**Calculated Young's modulus and Debye temperature for crystals that contain boron**

This table holds Young's modulus and Debye temperature of 11 crystals that contain boron, each computed with PBEsol using the unnamed plane-wave code.

\begin{tabular}{lrr}
\hline
crystal & Young's modulus (GPa) & elastic Debye temperature (K) \\
\hline
HfB2 (P6/mmm) & 571.08 & 718.7 \\
ThMoB4 (Cmmm) & 462.33 & 678.3 \\
LuB2 (P6/mmm) & 418.98 & 634.5 \\
Mn5B2 (C2/c) & 299.75 & 612.7 \\
B4SbAsP2 (Cm) & 290.63 & 715.1 \\
AlInBP3 (Cm) & 135.87 & 478.8 \\
Al3BAs2P2 (Fmm2) & 134.81 & 498.6 \\
GaCu2BS4 (I-42m) & 122.37 & 432.5 \\
Ga4BSb2As3 (R3m) & 102.01 & 316.8 \\
Ga4B2Sb3As3 (P3m1) & 83.36 & 285.3 \\
AlInBSb3 (Cm) & 82.82 & 272.9 \\
\hline
\end{tabular}

Crystals with a higher Young's modulus mostly have a higher Debye temperature. Not every pair follows this. For LuB2 the Young's modulus is 418.98 GPa, for B4SbAsP2 it is 290.63 GPa, yet the Debye temperature of LuB2, at 634.5 K, is lower than the 715.1 K of B4SbAsP2. The Young's modulus is highest for HfB2 and lowest for AlInBSb3, at 571.08 GPa and 82.82 GPa.